Calculated values of maximum zone-centre phonon frequency without LO shift, minimum optical phonon frequency and volume per atom for crystals of space group I4/mmm

We calculated the maximum zone-centre phonon frequency without LO shift, minimum optical phonon frequency and volume per atom of 13 crystals of space group I4/mmm with EAM, using LAMMPS, and collect the results in the table below. The mean atomic mass is determined by the composition and is therefore not an outcome of the calculations.

| crystal | mean atomic mass (u) | max. phonon at Γ, no LO shift (cm⁻¹) | min. optical phonon at Γ (cm⁻¹) | volume per atom (Å³) |
|---|---|---|---|---|
| Ta8Au | 183 | 155.41 | 60 | 18.199 |
| Pd2Pt3 | 160 | 193.43 | 66 | 14.845 |
| TaW6 | 183 | 193.89 | 80 | 16.090 |
| AlAu2 | 140 | 225.17 | 95 | 17.373 |
| TaMo2 | 124 | 226.34 | 153 | 16.296 |
| Fe2CoPd | 69 | 258.00 | 144 | 12.493 |
| Fe2CoPt | 91 | 267.62 | 130 | 11.896 |
| Fe2NiPt | 91 | 268.85 | 138 | 11.781 |
| Ni2Pt | 104 | 275.37 | 125 | 11.834 |
| Fe2CoNi | 57 | 296.74 | 182 | 11.368 |
| Co2NiCu | 60 | 309.78 | 199 | 11.228 |
| FeCo2Ni | 58 | 312.49 | 193 | 11.193 |
| Al2CoNi | 43 | 374.73 | 167 | 11.518 |

The minimum optical phonon frequency ranges from 60 cm⁻¹ for Ta8Au to 199 cm⁻¹ for Co2NiCu. For the majority of entries, a crystal whose minimum optical phonon frequency is higher than that of another has a lower mean atomic mass. This trend is not without exceptions. Co2NiCu has a higher minimum optical phonon frequency than Al2CoNi (199 cm⁻¹ against 167 cm⁻¹), yet its mean atomic mass is higher (60 u against 43 u). A further exception concerns TaMo2 and Fe2CoPt: TaMo2 has the higher minimum optical phonon frequency (153 cm⁻¹ against 130 cm⁻¹), yet its mean atomic mass of 124 u is higher than the 91 u found for Fe2CoPt.